## Crystals that contain selenium compared by volume per atom, effective hole mass, formation energy and band gap

The table lists volume per atom, effective hole mass, formation energy and band gap for 13 crystals that contain selenium, calculated with PBE in VASP.

| crystal | volume per atom (Å³) | hole mass (mₑ) | formation energy (eV/atom) | band gap (eV) |
|---|---|---|---|---|
| Cd5PbTe5Se (P3m1) | 36.91 | 0.3 | -0.426 | 0.5 |
| CsAlTeSe (Fmmm) | 35.73 | 0.6 | -0.946 | 2.2 |
| Pb5Te3SeS (I4mm) | 32.91 | 0.2 | -0.437 | 0.5 |
| Sc3BiTe4Se2 (Pm) | 31.57 | 0.4 | -1.050 | 0.9 |
| Mg3ZnTe3Se (R3m) | 31.31 | 0.3 | -0.840 | 1.7 |
| In4Te2SeS (Cm) | 31.09 | 0.3 | -0.349 | 0.5 |
| Mg2Zn3Te4Se (R3m) | 30.14 | 0.3 | -0.645 | 0.6 |
| Ge4Te3Se (R3m) | 27.20 | 0.1 | -0.116 | 0.4 |
| CdPb5Se2S4 (C2/m) | 27.09 | 0.3 | -0.527 | 0.8 |
| Mg2Zn5CdSe8 (R3m) | 25.16 | 0.4 | -0.817 | 1.0 |
| Mg3Cd3SeS5 (P31m) | 25.13 | 0.5 | -1.010 | 1.7 |
| Ge3PbSe3S (R3m) | 24.33 | 0.3 | -0.279 | 0.5 |
| NaLi4Ag3Se4 (P-43m) | 20.99 | 0.3 | -0.775 | 0.7 |

There is a tendency for the band gap to be smaller in crystals whose formation energy is higher. Compare Mg3ZnTe3Se with Sc3BiTe4Se2. With -0.840 eV/atom, Mg3ZnTe3Se has a higher formation energy than Sc3BiTe4Se2 (-1.050 eV/atom), and still its band gap of 1.7 eV is larger than that of Sc3BiTe4Se2, which is 0.9 eV. Of all entries, CsAlTeSe has the largest band gap (2.2 eV) and Ge4Te3Se the smallest band gap (0.4 eV). With PBE, calculated band gaps tend to come out smaller than measured values.